The table lists the effective hole mass, effective electron mass and minimum direct gap of 6 crystals of three elements, calculated with HLE16 in VASP 6.6.1. Structures used here come from an earlier relaxation with HSE06.

```json
[
  {"crystal": "BePbN2", "structure": "I-42d", "hole mass (mₑ)": 0.3, "electron mass (mₑ)": 0.15, "minimum direct gap (eV)": 0.7},
  {"crystal": "ZnHgSe2", "structure": "Pna2_1", "hole mass (mₑ)": 0.3, "electron mass (mₑ)": 0.12, "minimum direct gap (eV)": 1.1},
  {"crystal": "BeGeN2", "structure": "I-42d", "hole mass (mₑ)": 0.6, "electron mass (mₑ)": 0.38, "minimum direct gap (eV)": 4.1},
  {"crystal": "Ag2SiSe3", "structure": "Cmc2_1", "hole mass (mₑ)": 1.1, "electron mass (mₑ)": 0.28, "minimum direct gap (eV)": 1.7},
  {"crystal": "TiNiGe", "structure": "half-Heusler", "hole mass (mₑ)": 1.1, "electron mass (mₑ)": 0.78, "minimum direct gap (eV)": 0.9},
  {"crystal": "BaPb3O4", "structure": "I4mm", "hole mass (mₑ)": 3.3, "electron mass (mₑ)": 2.00, "minimum direct gap (eV)": 3.3}
]
```

The effective hole mass and the effective electron mass tend to rise together: a larger effective hole mass usually goes with a larger effective electron mass. Ag2SiSe3 and BeGeN2 go against this tendency. The effective hole mass of Ag2SiSe3 is larger (1.1 mₑ against 0.6 mₑ), yet its effective electron mass is smaller: 0.28 mₑ against 0.38 mₑ. Of all entries, BaPb3O4 has the largest effective electron mass (2.00 mₑ) and ZnHgSe2 the smallest (0.12 mₑ).